The table below lists the minimum direct gap, ionisation energy and electron affinity of 9 films with (100) faces, calculated with r2SCAN+D3(BJ) in GPAW 26.7.0. The crystal structures were relaxed beforehand with PBE, a different method from the one used for these calculations.

| crystal | crystal structure | film | minimum direct gap (eV) | ionisation energy (eV) | electron affinity (eV) |
|---|---|---|---|---|---|
| LiBeAs(100) | P4/nmm | 9.4 Å | 1.74 | 4.41 | 3.0 |
| Al3AsP2(100) | Pmn2_1 | 3.9 Å | 2.71 | 6.16 | 3.7 |
| SiGeN2O(100) | P2_1 | 9.7 Å | 3.45 | 7.02 | 3.7 |
| Al2GaP2N(100) | I-4m2 | 7.3 Å | 1.26 | 5.20 | 3.9 |
| Al3Ga2As3P2(100) | Imm2 | 8.0 Å | 1.54 | 5.65 | 4.1 |
| Ga3Sb2P(100) | I-4m2 | 8.5 Å | 0.59 | 4.79 | 4.2 |
| Al2GaP3(100) | I-4m2 | 7.8 Å | 2.07 | 5.93 | 4.2 |
| CuBiSCl2(100) | Cmcm | 6.0 Å | 1.50 | 6.00 | 4.5 |
| Ga2O3(100) | C2/m | 12.1 Å | 2.60 | 7.42 | 4.8 |

With 3.45 eV, the minimum direct gap of SiGeN2O(100) is the largest in this table. The minimum direct gap of Ga3Sb2P(100), 0.59 eV, is the smallest. As a tendency, a crystal with a higher ionisation energy also has a larger minimum direct gap. Not every pair fits. Take Al2GaP2N(100) (ionisation energy 5.20 eV, minimum direct gap 1.26 eV) and LiBeAs(100) (ionisation energy 4.41 eV, minimum direct gap 1.74 eV): Al2GaP2N(100) has the higher ionisation energy, yet its minimum direct gap is smaller. Among the crystals in the table, 5 contain gallium. Their mean minimum direct gap is 1.61 eV, compared with 2.35 eV for all others.